### Data set: maximum shift of a host atom, defect formation energy and outward shift of the neighbours of point defects in crystals that contain selenium

This data set lists the maximum shift of a host atom, defect formation energy and outward shift of the neighbours of 9 point defects in crystals that contain selenium. All values were calculated with PET-MAD-S 1.6+D3(BJ) in UPET.

\begin{tabular}{lrrrrr}
\hline
crystal & crystal structure & defect & max. shift of a host atom (Å) & defect formation energy (eV) & mean outward shift of neighbours (Å) \\
\hline
Ga2In2Se3S & P3m1 & Ga-on-In antisite (next to 1 Ga and 3 S), cell of 32 atoms & 0.2 & -0.080 & -0.15 \\
InSb3Se6 & R3m & Se vacancy (site 6 of 6), cell of 29 atoms & 0.5 & 1.955 & -0.07 \\
HfSeS & P3m1 & S-on-Se antisite, +1\% biaxial strain in the (0001) plane, cell of 27 atoms & 0.0 & -0.529 & -0.02 \\
Mo2SeS3 & P3m1 & Se vacancy, cell of 23 atoms & 0.1 & 2.507 & 0.03 \\
W2Se3S & P3m1 & Se-on-S antisite, cell of 24 atoms & 0.0 & 0.522 & 0.03 \\
MoSeS & P-6m2 & S vacancy, cell of 23 atoms & 0.1 & 3.252 & 0.06 \\
SnSeS & P3m1 & S vacancy (site 2 of 4), cell of 35 atoms & 0.6 & 1.689 & 0.07 \\
PtSnSe2S2 & P2/m & Se vacancy, cell of 23 atoms & 0.3 & 2.120 & 0.09 \\
WMo3Se5S3 & P3m1 & S vacancy (site 3 of 3), cell of 35 atoms & 0.2 & 3.340 & 0.15 \\
\hline
\end{tabular}

There is a broad tendency for a higher defect formation energy to go with a larger outward shift of the neighbours. The Se vacancy in Mo2SeS3 and the S vacancy in SnSeS go against this tendency. The defect formation energy of the Se vacancy in Mo2SeS3 is higher (2.507 eV compared with 1.689 eV), but its outward shift of the neighbours, at 0.03 Å, is smaller than the 0.07 Å of the S vacancy in SnSeS. The largest outward shift of the neighbours in the table belongs to the S vacancy in WMo3Se5S3 (0.15 Å), and the smallest to the Ga-on-In antisite in Ga2In2Se3S (−0.15 Å). All defects are neutral, and their energies refer to atoms exchanged with the pure elements.